Computed values of densities: crystals of space group P2_13

The table lists densities for 11 crystals of space group P2_13, calculated with LDA in VASP. The mean atomic mass follows directly from the formula of each crystal and is not a result of the calculations.

```
crystal  mean atomic mass (u)  density (g/cm³)
SiO2                    20.03            2.259
RhSn                   110.81           11.123
OsGe                   131.43           15.037
GeO2                    34.88            3.807
CoGe                    65.78            9.395
ZrSO                    46.43            5.146
CrSi                    40.04            5.738
ZrTeO                   78.27            7.311
BeAu                   102.99           13.805
RuGe                    86.85           10.409
AlRu                    64.03            7.891
```

The density is highest for OsGe (15.037 g/cm³) and lowest for SiO2 (2.259 g/cm³). Crystals with a higher density tend to have a higher mean atomic mass. Against the trend, CoGe, although its density (9.395 g/cm³) is higher than that of ZrTeO (7.311 g/cm³), has a mean atomic mass of 65.78 u, which is lower than the 78.27 u of ZrTeO. The lower density of ZrTeO, despite its heavier atoms, follows from the space they occupy. The volume per atom is 17.8 Å³, compared with 11.6 Å³ for CoGe. Mean density: 4.631 g/cm³ for the 4 crystals that contain oxygen, 10.485 g/cm³ for the rest.